Crystals that contain potassium: volume per atom, shear modulus and longitudinal speed of sound

This table holds calculated volume per atom, shear modulus and longitudinal speed of sound for 10 crystals that contain potassium. The method was PET-OMAD-S, and the program was UPET 0.3.1.

```
crystal       structure  volume per atom (Å³)  shear modulus (GPa)  longitudinal speed of sound (km/s)
K3NaH4S4             P1                  27.7                    3                                2.99
K2AuBi             Cmcm                  34.2                    7                                2.06
K4PbTe3          I4/mcm                  35.4                    8                                2.56
K2Se       antifluorite                  36.8                    8                                3.34
K4H3Br            Pm-3m                  28.1                    9                                3.99
K4Cl3F            Pm-3m                  28.2                   11                                4.11
K3LaY2Te6          C2/m                  35.4                   15                                3.19
K4HF3             Pm-3m                  19.2                   16                                4.50
RbKF2            P4/mmm                  20.6                   16                                3.91
K2TaAsO6          Fm-3m                  11.5                  134                                7.67
```

At the ends of the longitudinal speed of sound range stand K2AuBi, with 2.06 km/s, and K2TaAsO6, with 7.67 km/s. Crystals with a higher shear modulus mostly have a higher longitudinal speed of sound as well. The tendency fails for K3LaY2Te6 and K4H3Br: shear modulus 15 GPa against 9 GPa, longitudinal speed of sound 3.19 km/s against 3.99 km/s. The crystal with the higher shear modulus, K3LaY2Te6, has the lower longitudinal speed of sound.